We calculated distance to the site's neighbours and maximum atomic spin moment for 11 aluminium-doped crystals with PBEsol, using VASP, and put the results in the table below.

```
crystal,crystal structure,defect,mean distance to neighbours (Å),max. spin moment of an atom (μB)
CoMoSi,half-Heusler,"Al-doped, cell of 24 atoms",2.4256,0.0
ScTaFe2,Heusler,"Al-doped, cell of 32 atoms",2.7012,0.0
Si2GeN4,Cc,"Al-doped, cell of 28 atoms",1.8792,0.1
NiCu2,fluorite,"Al-doped, cell of 24 atoms",2.4084,0.1
ZrHfGe2O8,I-4m2,"Al-doped, cell of 36 atoms",1.7493,0.1
TiSiO4,P2,"Al-doped, cell of 36 atoms",1.7480,0.1
SiO2,P3_221,"Al-doped, cell of 27 atoms",1.7385,0.2
Cs2Mg2I3Br3,P-6m2,"Al-doped, cell of 30 atoms",2.7945,0.2
VO2,P4_2/mnm,"Al-doped, cell of 24 atoms",1.9017,1.0
Fe3Si,Fm-3m,"Al-doped, cell of 32 atoms",2.4428,2.5
CrGeTe3,–,"Al-doped, sheet, cell of 30 atoms",2.8024,3.0
```

Sorting by maximum atomic spin moment doesn't put distance to the site's neighbours in any recognisable order here.